## Calculated bulk modulus, maximum zone-centre phonon frequency without LO shift and mean nearest-neighbour distance of crystals of space group Cm

The table lists the calculated bulk modulus, maximum zone-centre phonon frequency without LO shift and mean nearest-neighbour distance of 10 crystals of space group Cm, obtained with SevenNet-0 in SevenNet 0.13.0.

| crystal | bulk modulus (GPa) | max. phonon at Γ, no LO shift (cm⁻¹) | mean nearest-neighbour distance (Å) |
|---|---|---|---|
| Sc2InBN4 | 72.0 | 1503 | 1.78 |
| Zn2Al3GaO8 | 175.8 | 787 | 1.92 |
| Al3Ga3In2N8 | 174.5 | 713 | 1.95 |
| CoNi2PtSi8 | 153.5 | 357 | 2.32 |
| NiCu2Ag | 134.0 | 241 | 2.53 |
| NiCu2Ir | 189.0 | 240 | 2.53 |
| Zn5Te3Se2 | 47.3 | 188 | 2.57 |
| Mg6Te3SeS2 | 39.9 | 323 | 2.58 |
| Cd3Hg3Se2S4 | 47.1 | 263 | 2.60 |
| AlGa2InSb4 | 40.5 | 285 | 2.72 |

Bulk modulus and mean nearest-neighbour distance tend to move in opposite directions, a higher bulk modulus mostly going with a smaller mean nearest-neighbour distance. The tendency does not hold for NiCu2Ir and Sc2InBN4: the bulk modulus of NiCu2Ir is higher (189.0 GPa against 72.0 GPa), while its mean nearest-neighbour distance is larger (2.53 Å against 1.78 Å). Of the crystals listed, AlGa2InSb4 has the largest mean nearest-neighbour distance (2.72 Å) and Sc2InBN4 the smallest mean nearest-neighbour distance (1.78 Å).